## A comparison of maximum atomic spin moment, volume per atom and formation energy for crystals of space group R-3

In the following table I have gathered the maximum atomic spin moment, volume per atom and formation energy of 13 crystals of space group R-3, which were obtained from PBE+U calculations carried out in VASP. The mean atomic mass is included for comparison, and it is obtained from the chemical formula rather than from the calculations.

```
crystal,mean atomic mass (u),max. spin moment of an atom (μB),volume per atom (Å³),formation energy (eV/atom)
Na3GdCl6,43.89,6.85,28.04,-2.39
Rb6CoIr3O12,60.93,0.87,17.95,-1.51
MnTl2C2O6,53.06,4.65,17.35,-1.74
RbNiAsO4,40.44,1.80,16.04,-1.79
SrNi2Bi2O8,57.77,1.76,14.44,-1.44
NiAuF3,62.53,1.83,14.13,-1.55
SrMn2As2O8,36.56,4.61,13.36,-2.17
Mn3CdO7,35.38,3.17,12.52,-1.76
NaMn8O13,30.48,4.03,11.45,-1.93
NiHgC2O6,37.93,1.81,11.00,-1.50
Ti3TlNi4O12,38.74,1.77,10.53,-2.00
Mn6CoHgO12,39.06,3.95,10.46,-1.71
VAlO3,25.18,1.85,9.74,-2.96
```

In most cases, the crystals with a higher mean atomic mass are also the ones whose volume per atom is larger, so the two properties tend to rise together. Not all crystals fit this pattern, as the case of NiAuF3 and Na3GdCl6 shows: the mean atomic mass of NiAuF3 is higher (62.53 u against 43.89 u), while its volume per atom is smaller (14.13 Å³ against 28.04 Å³). At 28.04 Å³, the volume per atom of Na3GdCl6 is the largest in the table, whereas VAlO3 has the smallest volume per atom, with 9.74 Å³.